The table below lists the mean nearest-neighbour distance and band gap of 9 crystals that contain magnesium, calculated with LDA in CP2K. The mean atomic mass in the table is not a calculated result but follows directly from the chemical formula.

| crystal | structure | mean atomic mass (u) | mean nearest-neighbour distance (Å) | band gap (eV) |
|---|---|---|---|---|
| MgVSe2 | C2/m | 58.30 | 2.62 | 0.000 |
| MgTi4O8 | R-3m | 26.44 | 1.98 | 0.000 |
| Mg2Ni | I4/mcm | 35.77 | 2.60 | 0.000 |
| MgZnTe2 | P-31m | 86.22 | 2.89 | 0.000 |
| MgSb | Pbca | 73.03 | 2.81 | 0.770 |
| MgCdPb2O4 | P4mm | 76.89 | 2.15 | 0.945 |
| Ca2MgN2 | Cc | 26.49 | 2.20 | 0.984 |
| MgCdS2 | R-3m | 50.21 | 2.63 | 1.117 |
| MgSnO2 | I4mm | 43.75 | 2.05 | 1.763 |

As a rule, though with exceptions, a crystal whose mean atomic mass is higher also has a larger mean nearest-neighbour distance. Not every pair follows it, however. For MgCdPb2O4 the mean atomic mass is 76.89 u and for MgCdS2 it is 50.21 u, so MgCdPb2O4 has the higher mean atomic mass, but its mean nearest-neighbour distance of 2.15 Å is smaller than the 2.63 Å found for MgCdS2. At 2.89 Å, the mean nearest-neighbour distance of MgZnTe2 is the largest listed, whereas that of MgTi4O8, at 1.98 Å, is the smallest.